## The maximum atomic spin moment and maximum gap near the Fermi level of selected point defects in crystals that contain hydrogen, as calculated

The table below collects the maximum atomic spin moment and maximum gap near the Fermi level for 7 point defects in crystals that contain hydrogen. Every value comes from a PBE calculation carried out in GPAW.

```
crystal,crystal structure,defect,max. spin moment of an atom (μB),max. gap near the Fermi level (eV)
FeH4Cl2O2,C2/m,"Fe vacancy, cell of 35 atoms",3.78,0.56
CuAsH2O4,Pna2_1,"H vacancy (site 2 of 2), cell of 31 atoms",0.24,0.59
BaTiH2Se2,Pmm2,"Cl-doped, cell of 24 atoms",0.26,0.67
RbNaH2O2,Pm,"N-doped, +1% biaxial strain in the (001) plane, cell of 36 atoms",0.31,1.05
NaLi3H4,Pm-3m,"Hg-doped, cell of 64 atoms",0.26,2.28
K2HCl,R-3m,"H vacancy, cell of 27 atoms",0.01,2.39
CsH,CsCl type,"Cs interstitial, cell of 33 atoms",0.01,2.54
```

Looking at the maximum gap near the Fermi level and the maximum atomic spin moment side by side, one tends to fall as the other rises: a larger maximum gap near the Fermi level mostly comes with a smaller maximum atomic spin moment. An example that runs the other way is N-doped RbNaH2O2, whose maximum gap near the Fermi level of 1.05 eV is larger than the 0.59 eV of the H vacancy in CuAsH2O4, while its maximum atomic spin moment, 0.31 μB, is larger than the 0.24 μB found for the H vacancy in CuAsH2O4. The mean maximum gap near the Fermi level is 0.73 eV among the 3 crystals that contain oxygen and 1.97 eV among the rest.